The following table reports calculated values of the electron affinity, ionisation energy and surface energy for 14 films with (110) faces that contain nitrogen, obtained at the r2SCAN level in the unnamed plane-wave code.

| crystal | crystal structure | film | electron affinity (eV) | ionisation energy (eV) | surface energy (J/m²) |
|---|---|---|---|---|---|
| BN(110) | zinc blende | 7.6 Å | 3.77 | 6.810 | 3.0 |
| NbN(110) | I4_1md | 9.3 Å | 2.50 | 2.958 | 3.0 |
| AlN(110) | zinc blende | 13.9 Å | 2.55 | 5.779 | 2.5 |
| GaN(110) | zinc blende | 9.5 Å | 3.98 | 5.941 | 2.0 |
| Si2N2O(110) | Cmc2_1 | 4.7 Å | 3.02 | 6.988 | 2.0 |
| Mg2SbN3(110) | Cmc2_1 | 5.1 Å | 4.26 | 5.360 | 1.8 |
| ScN(110) | zinc blende | 6.8 Å | 1.85 | 3.741 | 1.7 |
| LiGe2N3(110) | Cmc2_1 | 14.3 Å | 2.91 | 5.883 | 1.5 |
| Sc4InN5(110) | I4/mmm | 6.8 Å | 2.57 | 3.939 | 1.3 |
| ScAlN2(110) | P4/mmm | 6.4 Å | 1.98 | 3.690 | 1.2 |
| ScInN2(110) | P4/mmm | 4.5 Å | 3.58 | 3.857 | 1.1 |
| Li4HN(110) | I4_1/a | 8.5 Å | 1.32 | 3.552 | 0.9 |
| Ba3ZnN2O(110) | P4/mmm | 5.7 Å | 1.21 | 2.140 | 0.4 |
| HC2N3(110) | Cmc2_1 | 3.9 Å | 3.75 | 6.636 | 0.3 |

Taken together, the entries show the electron affinity growing with the ionisation energy in most cases, so that a higher ionisation energy mostly goes with a larger electron affinity. One pair that goes against it is Si2N2O(110) and Mg2SbN3(110). Although Si2N2O(110) has the higher ionisation energy, 6.988 eV compared with 5.360 eV, its electron affinity of 3.02 eV is smaller than the 4.26 eV of Mg2SbN3(110).